Defect formation energy and density of states near the Fermi level across point defects in crystals that contain niobium

Calculated defect formation energy and density of states near the Fermi level for 12 point defects in crystals that contain niobium. Method: PBEsol. Code: CP2K.

```json
[
  {"crystal": "Ti3NbSi3Ge", "crystal structure": "Pm", "defect": "Si vacancy (site 2 of 3), cell of 31 atoms", "defect formation energy (eV)": 2.39, "DOS within 0.4 eV of the Fermi level (states/eV per atom)": 0.661},
  {"crystal": "Nb2CN", "crystal structure": "P-3m1", "defect": "C-on-N antisite, +2% biaxial strain in the (0001) plane, cell of 36 atoms", "defect formation energy (eV)": 1.71, "DOS within 0.4 eV of the Fermi level (states/eV per atom)": 0.419},
  {"crystal": "Nb3ReSe8", "crystal structure": "–", "defect": "Se vacancy (site 3 of 4), sheet, cell of 35 atoms", "defect formation energy (eV)": 2.59, "DOS within 0.4 eV of the Fermi level (states/eV per atom)": 0.390},
  {"crystal": "NbW2Si6", "crystal structure": "C222", "defect": "Si vacancy (next to 3 Nb, 5 Si and 2 W), cell of 35 atoms", "defect formation energy (eV)": 1.93, "DOS within 0.4 eV of the Fermi level (states/eV per atom)": 0.330},
  {"crystal": "Nb2C", "crystal structure": "CdI2 type", "defect": "H interstitial, −1% biaxial strain in the (0001) plane, cell of 28 atoms", "defect formation energy (eV)": -0.79, "DOS within 0.4 eV of the Fermi level (states/eV per atom)": 0.451},
  {"crystal": "TaNb5C6", "crystal structure": "P-6", "defect": "Nb vacancy (site 1 of 4), cell of 35 atoms", "defect formation energy (eV)": 2.90, "DOS within 0.4 eV of the Fermi level (states/eV per atom)": 0.395},
  {"crystal": "NbSiP", "crystal structure": "P4/nmm", "defect": "P vacancy, cell of 23 atoms", "defect formation energy (eV)": 2.80, "DOS within 0.4 eV of the Fermi level (states/eV per atom)": 0.274},
  {"crystal": "Ba2TiNbO6", "crystal structure": "P4/mmm", "defect": "O interstitial, cell of 31 atoms", "defect formation energy (eV)": -0.17, "DOS within 0.4 eV of the Fermi level (states/eV per atom)": 0.122},
  {"crystal": "TiTaNbC3", "crystal structure": "P3m1", "defect": "Ti-on-Nb antisite, cell of 24 atoms", "defect formation energy (eV)": -0.84, "DOS within 0.4 eV of the Fermi level (states/eV per atom)": 0.308},
  {"crystal": "TiNbRu2O8", "crystal structure": "Cmm2", "defect": "Ru vacancy (site 1 of 2), cell of 23 atoms", "defect formation energy (eV)": 3.53, "DOS within 0.4 eV of the Fermi level (states/eV per atom)": 0.428},
  {"crystal": "Nb3Pt", "crystal structure": "Pm-3n", "defect": "H interstitial, cell of 33 atoms", "defect formation energy (eV)": 0.05, "DOS within 0.4 eV of the Fermi level (states/eV per atom)": 0.980},
  {"crystal": "Nb4VSe8", "crystal structure": "P6_3/mmc", "defect": "Se vacancy (3-fold site), cell of 25 atoms", "defect formation energy (eV)": 3.32, "DOS within 0.4 eV of the Fermi level (states/eV per atom)": 0.446}
]
```

Largest value of defect formation energy is for the Ru vacancy in TiNbRu2O8 (3.53 eV). Smallest is for the Ti-on-Nb antisite in TiTaNbC3 (−0.84 eV). No clear link between density of states near the Fermi level and defect formation energy in this table. Density of states near the Fermi level is almost equal for the H interstitial in Nb2C and the Se vacancy in Nb4VSe8, at 0.451 states/eV per atom and 0.446 states/eV per atom. But defect formation energy is −0.79 eV for the H interstitial in Nb2C and 3.32 eV for the Se vacancy in Nb4VSe8. Only neutral defects are considered. Atoms are exchanged with the pure elements.